Point defects in crystals that contain oxygen: distance to the site's neighbours and maximum gap near the Fermi level

This entry records calculated distance to the site's neighbours and maximum gap near the Fermi level for 18 point defects in crystals that contain oxygen. All values were obtained with PBEsol as implemented in the unnamed code.

| crystal | crystal structure | defect | mean distance to neighbours (Å) | max. gap near the Fermi level (eV) |
|---|---|---|---|---|
| SiO2 | C2/c | Yb-doped, cell of 36 atoms | 2.035 | 4.8 |
| BaWO4 | I4_1/a | Cs-doped, cell of 24 atoms | 2.915 | 4.6 |
| RbReO4 | I4_1/a | Mo-doped, cell of 48 atoms | 1.774 | 4.0 |
| Li2TaNbO6 | R3 | Zr-doped, cell of 40 atoms | 2.081 | 3.5 |
| LaAlO3 | R-3c | Er-doped, cell of 40 atoms | 2.635 | 3.2 |
| La2ScInO6 | P2_1/c | Sn-doped, cell of 40 atoms | 2.163 | 3.1 |
| SrCaO4 | C2 | Ba-doped, cell of 54 atoms | 2.681 | 3.0 |
| CaCdC2O6 | R-3 | Ag-doped, cell of 40 atoms | 2.325 | 2.9 |
| SrSnO3 | Pnma | Zr-doped, cell of 40 atoms | 2.077 | 2.4 |
| BaTiO3 | R3m | Cs-doped, cell of 35 atoms | 2.906 | 2.4 |
| Y2O3 | Ia-3 | Au-doped, cell of 40 atoms | 2.259 | 1.9 |
| Na2BiSbO4 | C2 | F-doped, cell of 32 atoms | 2.348 | 0.9 |
| Bi2SeO2 | I4/mmm | Gd-doped, cell of 25 atoms | 2.295 | 0.9 |
| MgZn2O3 | P3m1 | Ag-doped, cell of 48 atoms | 2.187 | 0.8 |
| Cu2O | Pn-3m | Na-doped, cell of 24 atoms | 2.111 | 0.6 |
| BiFeO3 | R3c | Be-doped, cell of 40 atoms | 2.145 | 0.5 |
| Mg2ZnCdO4 | P3m1 | F-doped, cell of 32 atoms | 2.232 | 0.5 |
| GdBi2ClO4 | P4/mmm | 25% Sn, −3% biaxial strain in the (001) plane | 2.106 | 0.4 |

The largest maximum gap near the Fermi level in the table belongs to Yb-doped SiO2, at 4.8 eV. The smallest belongs to GdBi2ClO4 with 25% Sn, at 0.4 eV. Within this set, the distance to the site's neighbours shows no evident dependence on the maximum gap near the Fermi level. For the 4 entries that contain bismuth, the maximum gap near the Fermi level averages 0.7 eV. The remaining entries average 2.7 eV.